### Crystals that contain nitrogen: calculated minimum optical phonon frequency and volume per atom

The table lists the minimum optical phonon frequency and volume per atom of 17 crystals that contain nitrogen, calculated with PET-MAD-S 1.6 in UPET.

| crystal | min. optical phonon at Γ (cm⁻¹) | volume per atom (Å³) |
|---|---|---|
| InB4N5 (R3m) | 57.3 | 7.5 |
| Ge3N4 (Fd-3m) | 153.0 | 9.9 |
| Al3Ga2BN6 (Cm) | -173.7 | 9.9 |
| Ga3SbPN (P3m1) | 53.8 | 19.6 |
| AlSbAsN (R3m) | -270.6 | 20.6 |
| Al2In4SbN5 (Cm) | -59.0 | 17.0 |
| Sc2InB2N5 (Immm) | -614.1 | 10.1 |
| TaMo2N3 (P6_3/mmc) | 72.0 | 10.3 |
| HfNb4N5 (Immm) | -85.0 | 11.0 |
| Hf2TiTaN2 (Amm2) | -27.5 | 14.0 |
| Hf2TiNbN4 (I-4m2) | -38.5 | 11.0 |
| ZrNbN2 (I4_1/amd) | -146.8 | 11.5 |
| AlB2PN2 (Imm2) | 135.7 | 12.8 |
| Zr5HfN6 (C2/m) | 124.2 | 12.1 |
| InBSbN (Cm) | 22.2 | 19.8 |
| YAlN2 (P3m1) | 176.4 | 14.3 |
| TiNbCN (C2/m) | 165.9 | 10.5 |

YAlN2 has the highest minimum optical phonon frequency in the table, and Sc2InB2N5 has the lowest minimum optical phonon frequency. Across these crystals, the volume per atom does not follow the minimum optical phonon frequency in any clear way. In the table, imaginary phonon frequencies are listed as negative values. Their presence shows that the structure is unstable in the given form.